Below we give the effective electron mass, minimum direct gap and lattice parameter a for 10 crystals of space group P3m1 that contain sulfur, as calculated with LDA in GPAW.

```
crystal,electron mass (mₑ),minimum direct gap (eV),a (Å)
Mg8Te2Se3S3,0.215,1.324,4.170
Mg3TeS2,0.228,1.241,4.120
MgHgS2,0.112,0.764,4.055
ZnCd3S4,0.126,1.108,3.970
GaIn3Se3S,0.072,0.353,3.859
BeCdSeS,0.185,1.817,3.800
Ga2In2Se3S,0.100,0.551,3.796
Zn8SeS7,0.160,1.620,3.760
ScCuS2,0.622,1.443,3.663
Sn3SeS5,0.327,1.160,3.655
```

With 1.817 eV, BeCdSeS reaches the largest minimum direct gap of the set. GaIn3Se3S marks the other end with 0.353 eV. A larger minimum direct gap mostly goes with a larger effective electron mass in this set. Zn8SeS7 and Sn3SeS5 illustrate a departure: the minimum direct gap is 1.620 eV for Zn8SeS7 and 1.160 eV for Sn3SeS5, but the effective electron mass of Zn8SeS7 (0.160 mₑ) is smaller than that of Sn3SeS5 (0.327 mₑ).